For 13 crystals of space group P4mm that contain rhodium, c-axis phonon-limited resistivity at 300 K, basal-plane product of resistivity and mean free path and lattice parameter a were calculated with PBEsol, using the unnamed plane-wave code. The results are collected below.

```
crystal    c-axis phonon-limited resistivity at 300 K (μΩ cm)  basal-plane product of resistivity and mean free path (×10⁻¹⁶ Ω m²)   a (Å)
PtRhRu2                                                  13.9                                                                 3.94  2.6830
PtRhIr2                                                   8.6                                                                 4.23  2.7123
Cu2PtRh                                                  17.5                                                                 6.03  2.6934
PtRhMo2                                                  21.5                                                                 7.30  2.7157
NbAlCuRh                                                 31.5                                                                 8.14  2.8721
TaAlCoRh                                                 14.4                                                                 8.95  2.8296
HfAlCoRh                                                 41.4                                                                10.73  3.1155
Al3NiPtRh                                                13.1                                                                11.65  2.9307
TiTaAlRh                                                 47.3                                                                12.37  2.8412
Al3NiRhIr                                                14.9                                                                13.71  2.9563
Al3NiRhRu                                                 8.3                                                                13.85  2.9720
Al3PtRhRu                                                 7.5                                                                16.89  3.0252
TaAl3Rh2                                                 56.3                                                                23.66  2.9869
```

Crystals with larger lattice parameters a mostly have larger basal-plane products of resistivity and mean free path as well. Compare HfAlCoRh and Al3NiRhIr. With 3.1155 Å, the lattice parameter a of HfAlCoRh is larger than the 2.9563 Å of Al3NiRhIr, yet its basal-plane product of resistivity and mean free path, 10.73 ×10⁻¹⁶ Ω m², is smaller than 13.71 ×10⁻¹⁶ Ω m². A mean lattice parameter a of 2.9477 Å holds for the 9 crystals that contain aluminium. The rest average 2.7011 Å.